## Density and mean nearest-neighbour distance for a set of crystals that contain hafnium

The table below lists the density and mean nearest-neighbour distance of 9 crystals that contain hafnium, as calculated with PBE in Quantum ESPRESSO. It should be kept in mind that the mean atomic mass follows from the formula alone and is not a computed result.

\begin{tabular}{lrrrr}
\hline
crystal & structure & mean atomic mass (u) & density (g/cm³) & mean nearest-neighbour distance (Å) \\
\hline
ZrHfTi2O8 & P1 & 41.1 & 6.128 & 1.9225 \\
Sr2HfSi2O8 & P4bm & 41.4 & 4.666 & 1.8202 \\
SrCaHfTiO6 & F-43m & 45.0 & 5.752 & 2.1452 \\
HfTi3N4 & R-3m & 47.3 & 7.730 & 2.1548 \\
ZrHfNb2O8 & Pmm2 & 48.6 & 7.287 & 2.0498 \\
HfGeO4 & P-4m2 & 52.5 & 7.987 & 1.9579 \\
Hf5GeN8 & I-4 & 76.9 & 9.582 & 1.9859 \\
Hf3Ni2Si3 & Cmcm & 92.1 & 9.971 & 2.4598 \\
YZr2Hf & Pmm2 & 112.5 & 7.481 & 3.1900 \\
\hline
\end{tabular}

A general tendency may be observed here: the higher the density, the higher, as a rule, the mean atomic mass. Consider, as a counterexample, HfGeO4 and YZr2Hf. The density is 7.987 g/cm³ for HfGeO4 and 7.481 g/cm³ for YZr2Hf, whereas the mean atomic mass is 52.5 u and 112.5 u, so the mean atomic mass of HfGeO4 is lower despite its higher density. The atoms of YZr2Hf occupy 24.96 Å³ each, compared with 10.92 Å³ for those of HfGeO4. This difference in volume is what makes YZr2Hf less dense than HfGeO4, even though its atoms are heavier on average. The density is highest for Hf3Ni2Si3, which reaches 9.971 g/cm³, and lowest for Sr2HfSi2O8, which has 4.666 g/cm³.